We calculated the net spin moment per atom and formation energy of 7 crystals that contain nickel with PBE. The calculations were run in Quantum ESPRESSO. The results are in the table. Unlike the other columns, the mean atomic mass is not calculated. It is taken from the formula.

```
crystal             net moment per atom (μB)  mean atomic mass (u)  formation energy (eV/atom)
Mn3Al6NiCu2 (P2/m)                       0.5                  42.7                      -0.318
VCo2NiSi2 (Pmc2_1)                       0.3                  47.3                      -0.438
FeNi2TeO6 (R3)                           0.4                  39.7                      -0.864
FeNi7 (Fm-3m)                            0.9                  58.3                      -0.039
CrNiTe2 (Imm2)                           0.8                  91.5                      -0.050
Fe8Co5Ni3 (P2/m)                         2.1                  57.3                      -0.017
Ni2Pd (CdI2 type)                        0.6                  74.6                       0.069
```

- In the table, the net spin moment per atom ranges from 0.3 μB for VCo2NiSi2 to 2.1 μB for Fe8Co5Ni3. So Fe8Co5Ni3 has the largest net spin moment per atom and VCo2NiSi2 the smallest net spin moment per atom.
- The formation energy and the net spin moment per atom tend to rise together. A crystal with a higher formation energy usually has a larger net spin moment per atom too.
- The trend does not hold for Ni2Pd and FeNi7. Ni2Pd has a formation energy of 0.069 eV/atom and FeNi7 one of -0.039 eV/atom. Still, the net spin moment per atom of Ni2Pd is smaller: 0.6 μB against 0.9 μB.
- 3 crystals in the table contain iron. Their mean net spin moment per atom is 1.1 μB. The other crystals have a mean net spin moment per atom of 0.6 μB.